# Crystals that contain carbon: transverse speed of sound and Fermi velocity

For 11 crystals that contain carbon the table gives transverse speed of sound and Fermi velocity. The numbers were calculated with r2SCAN, run in VASP 6.6.1.

| crystal | structure | transverse speed of sound (km/s) | mean Fermi velocity (×10⁵ m/s) |
|---|---|---|---|
| ZrTaC2 | P4/mmm | 4.5 | 7.950 |
| ZrMoCN | P4/mmm | 4.7 | 5.993 |
| HfWC | P3m1 | 2.9 | 2.325 |
| NbC | WC type | 3.5 | 3.737 |
| ZrHfCN | P4/mmm | 4.5 | 9.085 |
| GeC | rock salt | 4.3 | 7.159 |
| VC | rock salt | 6.3 | 4.868 |
| TaC | zinc blende | 2.8 | 7.621 |
| ZrSiCN | P4/mmm | 5.4 | 11.135 |
| NbWC2 | P4/mmm | 4.2 | 8.177 |
| MoC | rock salt | 4.5 | 6.144 |

Knowing the transverse speed of sound here tells you little about the Fermi velocity. Looking at Fermi velocity, the range runs from 2.325 ×10⁵ m/s for HfWC up to 11.135 ×10⁵ m/s for ZrSiCN.